Crystals with the antifluorite structure: density and lattice parameter a

The table lists the density and lattice parameter a of 6 crystals with the antifluorite structure, calculated with PBEsol+D3(BJ) in VASP 6.6.1. The mean atomic mass in the table follows from the formula rather than from the calculations.

```
crystal  density (g/cm³)  mean atomic mass (u)  a (Å)
In2Au              10.54                   142  6.455
Al2Pt               8.29                    83  5.843
Sr2Rh               5.22                    93  7.072
Sc2C                4.02                    34  5.523
Li2Se               3.13                    31  5.821
Li2O                2.18                    10  4.502
```

Of all entries, Sr2Rh has the largest lattice parameter a, at 7.072 Å, and Li2O the smallest lattice parameter a, at 4.502 Å. In most cases, a crystal with a larger lattice parameter a also shows a higher mean atomic mass. The tendency does not hold for Sr2Rh and In2Au. Although Sr2Rh has a larger lattice parameter a (7.072 Å against 6.455 Å), its mean atomic mass is lower than that of In2Au (93 u against 142 u).